# Table of calculated electron affinity and minimum direct gap: films with (110) faces that contain fluorine

The table below lists the electron affinity and minimum direct gap of 9 films with (110) faces that contain fluorine. All values were calculated with HSE06@PBE in GPAW. Before these calculations, the structures were relaxed with r2SCAN.

<table>
<tr><th>crystal</th><th>crystal structure</th><th>film</th><th>electron affinity (eV)</th><th>minimum direct gap (eV)</th></tr>
<tr><td>K2NaAlF6(110)</td><td>Fm-3m</td><td>11.5 Å</td><td>1.76</td><td>7.5</td></tr>
<tr><td>Rb2SiF6(110)</td><td>Fm-3m</td><td>9.2 Å</td><td>1.23</td><td>8.6</td></tr>
<tr><td>K2SiF6(110)</td><td>Fm-3m</td><td>5.7 Å</td><td>1.16</td><td>8.9</td></tr>
<tr><td>Cs2SiF6(110)</td><td>Fm-3m</td><td>9.4 Å</td><td>1.15</td><td>8.4</td></tr>
<tr><td>NaF(110)</td><td>rock salt</td><td>11.3 Å</td><td>1.07</td><td>7.0</td></tr>
<tr><td>LiF(110)</td><td>rock salt</td><td>12.9 Å</td><td>0.91</td><td>8.0</td></tr>
<tr><td>SrF2(110)</td><td>fluorite</td><td>16.3 Å</td><td>0.79</td><td>7.5</td></tr>
<tr><td>RbNaF2(110)</td><td>P4/mmm</td><td>10.6 Å</td><td>0.78</td><td>6.4</td></tr>
<tr><td>CsKF2(110)</td><td>P4/mmm</td><td>5.7 Å</td><td>0.69</td><td>6.1</td></tr>
</table>

The largest electron affinity in the table belongs to K2NaAlF6(110) (1.76 eV), and the smallest belongs to CsKF2(110) (0.69 eV). In most cases, a larger minimum direct gap goes together with a larger electron affinity. Compare Cs2SiF6(110) and K2NaAlF6(110): the minimum direct gap is larger for Cs2SiF6(110) (8.4 eV as opposed to 7.5 eV), yet the electron affinity of Cs2SiF6(110) is smaller, at 1.15 eV against 1.76 eV.